**Results on volume per atom, elastic constant C13, minimum optical phonon frequency and transverse speed of sound for crystals of space group P-4m2**

Listed here are 13 crystals of space group P-4m2 with their volume per atom, elastic constant C13, minimum optical phonon frequency and transverse speed of sound, each obtained from a SevenNet-0 calculation in SevenNet 0.13.0.

```json
[
  {"crystal": "WSiC2", "volume per atom (Å³)": 11.518, "C13 (GPa)": 212.59, "min. optical phonon at Γ (cm⁻¹)": 152.1, "transverse speed of sound (km/s)": 2.3},
  {"crystal": "NbSiC2", "volume per atom (Å³)": 12.385, "C13 (GPa)": 135.55, "min. optical phonon at Γ (cm⁻¹)": 197.5, "transverse speed of sound (km/s)": 3.2},
  {"crystal": "ZnCuO2", "volume per atom (Å³)": 12.102, "C13 (GPa)": 130.35, "min. optical phonon at Γ (cm⁻¹)": 96.1, "transverse speed of sound (km/s)": 2.0},
  {"crystal": "MgZnO2", "volume per atom (Å³)": 12.380, "C13 (GPa)": 107.13, "min. optical phonon at Γ (cm⁻¹)": 181.1, "transverse speed of sound (km/s)": 3.2},
  {"crystal": "MnFeCo3Ni3", "volume per atom (Å³)": 10.954, "C13 (GPa)": 106.01, "min. optical phonon at Γ (cm⁻¹)": 84.6, "transverse speed of sound (km/s)": 2.3},
  {"crystal": "ZnCdO2", "volume per atom (Å³)": 14.584, "C13 (GPa)": 103.98, "min. optical phonon at Γ (cm⁻¹)": 99.1, "transverse speed of sound (km/s)": 2.1},
  {"crystal": "YGaN2", "volume per atom (Å³)": 15.213, "C13 (GPa)": 95.17, "min. optical phonon at Γ (cm⁻¹)": 149.7, "transverse speed of sound (km/s)": 2.6},
  {"crystal": "Ni2CuAg3Sn2", "volume per atom (Å³)": 16.191, "C13 (GPa)": 94.05, "min. optical phonon at Γ (cm⁻¹)": 49.4, "transverse speed of sound (km/s)": 1.2},
  {"crystal": "HfTaO4", "volume per atom (Å³)": 11.057, "C13 (GPa)": 89.28, "min. optical phonon at Γ (cm⁻¹)": 77.2, "transverse speed of sound (km/s)": 2.3},
  {"crystal": "Si7C", "volume per atom (Å³)": 17.234, "C13 (GPa)": 83.05, "min. optical phonon at Γ (cm⁻¹)": 127.3, "transverse speed of sound (km/s)": 4.1},
  {"crystal": "ZrNbO4", "volume per atom (Å³)": 11.407, "C13 (GPa)": 60.00, "min. optical phonon at Γ (cm⁻¹)": 100.6, "transverse speed of sound (km/s)": 2.8},
  {"crystal": "La2FeMoSi2", "volume per atom (Å³)": 21.554, "C13 (GPa)": 52.58, "min. optical phonon at Γ (cm⁻¹)": 75.2, "transverse speed of sound (km/s)": 2.0},
  {"crystal": "Al2SbAs", "volume per atom (Å³)": 26.549, "C13 (GPa)": 46.28, "min. optical phonon at Γ (cm⁻¹)": 87.6, "transverse speed of sound (km/s)": 2.4}
]
```

Crystals with a higher minimum optical phonon frequency mostly have a higher transverse speed of sound as well, though not in every case. The trend does not hold for WSiC2 and ZrNbO4. Although WSiC2 has the higher minimum optical phonon frequency (152.1 cm⁻¹ against 100.6 cm⁻¹), its transverse speed of sound is lower: 2.3 km/s against 2.8 km/s.